## Band gap, electron affinity and ionisation energy across films that contain oxygen

Each row is one of 15 films that contain oxygen, with its band gap, electron affinity and ionisation energy as calculated with HSE06 in VASP. Just so it's clear where the structures come from, they had been relaxed with PBEsol beforehand, not with the method used for these values.

```
crystal           crystal structure                     film  band gap (eV)  electron affinity (eV)  ionisation energy (eV)
Ge3Sn3Se4O8(001)                  –   8 Å, Se at the surface            0.8                   5.136                   5.900
LaZnSbO(100)                      –   8 Å, Sb at the surface            1.2                   2.079                   3.304
NaLi9O5(311)                      –  14 Å, Na at the surface            2.4                   1.088                   3.478
GaInO3(10-10)              P6_3/mmc                   11.5 Å            2.5                   4.469                   6.997
Mg2ZnO3(10-10)                P-3m1                    5.2 Å            2.7                   3.894                   6.618
SrO(110)                  rock salt                    3.6 Å            2.8                   1.234                   4.036
SnSiO4(010)                    Cmmm                    6.4 Å            3.2                   5.482                   8.725
SnO2(0001)                   P3_121                   10.4 Å            3.3                   5.209                   8.524
LaGdO3(11-20)                     –   7 Å, La at the surface            3.6                   0.953                   4.511
LuVO4(110)                 I4_1/amd                    9.9 Å            4.2                   4.554                   8.767
NbInO4(001)                    P2/c                   10.3 Å            4.2                   3.581                   7.821
MgO(10-10)                 wurtzite                   14.3 Å            4.4                   2.159                   6.530
TeO2(001)                  P4_32_12                    7.4 Å            4.6                   2.329                   6.957
KLaTiO4(100)                 P4/nmm                    3.8 Å            4.9                   1.315                   6.213
ZrO2(001)                  P4_2/mnm                    9.7 Å            5.4                   1.653                   7.059
```

Nothing in the table has an electron affinity above that of SnSiO4(010), 5.482 eV, or below that of LaGdO3(11-20), 0.953 eV. There's a trend here: go to a higher ionisation energy and the electron affinity tends to be larger too. Take ZrO2(001) and Ge3Sn3Se4O8(001), though. The ionisation energy of ZrO2(001) is higher, 7.059 eV to 5.900 eV, but its electron affinity, at 1.653 eV, is smaller than the 5.136 eV of Ge3Sn3Se4O8(001). A further pair goes against the trend. Comparing LaGdO3(11-20) with LaZnSbO(100), the ionisation energy is 4.511 eV against 3.304 eV, so LaGdO3(11-20) has the higher ionisation energy, while its electron affinity comes out smaller: 0.953 eV against 2.079 eV. Similar ionisation energy doesn't mean similar electron affinity, as GaInO3(10-10) (6.997 eV) and TeO2(001) (6.957 eV) show with an electron affinity of 4.469 eV and 2.329 eV respectively. Here's one grouping: 3 crystals that contain tin, with a mean electron affinity of 5.276 eV, and the others, with a mean of 2.442 eV.